**Results for crystals of three elements: effective electron mass and band gap**

What follows is a table of 10 crystals of three elements together with their effective electron mass and band gap, each value calculated with TASK in GPAW. The structures used here were relaxed beforehand with rev-vdW-DF2, a separate method from the one used for the properties.

```
crystal          electron mass (mₑ)  band gap (eV)
Al2PN (P-6m2)                  0.23           1.83
Ge2SeS (P2_1/m)                0.27           1.46
Ge2SeS (P2_1/c)                0.28           1.44
MgSnS2 (P4mm)                  0.30           1.56
ZnGeO2 (Cmc2_1)                0.36           2.34
HgPbSe2 (P3m1)                 0.36           1.09
CdPbSe2 (P3m1)                 0.41           1.69
GeSnO2 (Cmc2_1)                0.46           2.47
SrSnO2 (P4mm)                  0.60           1.65
WMo3O8 (P-6m2)                 0.65           0.67
```

Looking at the effective electron mass column, WMo3O8 stands at the top with 0.65 mₑ, whereas Al2PN, at 0.23 mₑ, has the smallest effective electron mass of the table. Within this set of crystals, the effective electron mass does not depend on the band gap in any evident manner. Averaged over the 4 crystals that contain oxygen, the effective electron mass is 0.52 mₑ. For the rest of the table the mean is 0.31 mₑ.